### Computed band gap, lattice parameter b and lattice parameter a for crystals of space group P1 that contain nitrogen

Below are 17 crystals of space group P1 that contain nitrogen. The band gap, lattice parameter b and lattice parameter a shown for them are r2SCAN results from VASP. Keep in mind that the mean atomic mass is not computed. It is fixed by the formula.

| crystal | band gap (eV) | b (Å) | a (Å) | mean atomic mass (u) |
|---|---|---|---|---|
| Zn4PC4N7 | 2.971 | 6.7105 | 5.41 | 27 |
| AlGa6InN8 | 2.106 | 6.1506 | 6.15 | 42 |
| Si11GeN16 | 5.012 | 7.7798 | 5.65 | 22 |
| Ta3NbV2N3 | 0.000 | 5.1704 | 4.83 | 87 |
| Al5Ga3P4N4 | 0.692 | 6.9721 | 6.04 | 33 |
| Al3Ga2InN6 | 2.839 | 5.5507 | 5.55 | 35 |
| Mg3CdSi2Ge2N8 | 2.940 | 5.4277 | 5.15 | 31 |
| Mg4Si3GeN8 | 4.370 | 5.3251 | 5.03 | 23 |
| Si5Ge7N16 | 3.796 | 7.9954 | 5.81 | 31 |
| Mg3Si2Ge2SnN8 | 2.186 | 5.4739 | 5.26 | 32 |
| TiTaNbCN2 | 0.000 | 5.2587 | 5.11 | 60 |
| Ta4Nb2C2N | 0.000 | 5.3708 | 4.93 | 105 |
| Al5Ga3N8 | 3.885 | 5.4286 | 5.07 | 29 |
| ScAl6Ga4InN12 | 3.187 | 6.0606 | 6.06 | 32 |
| Ta6NbSbN8O8 | 2.494 | 7.7399 | 6.81 | 64 |
| AlGaAsN | 0.000 | 7.0686 | 6.32 | 46 |
| Zr3Si6Ge3N16 | 3.297 | 8.0682 | 6.07 | 32 |

Now split the table. 4 crystals contain niobium. Their mean band gap is 0.624 eV. The others average 2.868 eV. The mean atomic mass and the band gap tend to go opposite ways. A higher mean atomic mass usually comes with a smaller band gap. There can be exceptions. Not every pair follows this. For Ta6NbSbN8O8, the mean atomic mass is 64 u, above the 33 u of Al5Ga3P4N4. But the band gap of Ta6NbSbN8O8 is 2.494 eV, which is larger than the 0.692 eV of Al5Ga3P4N4.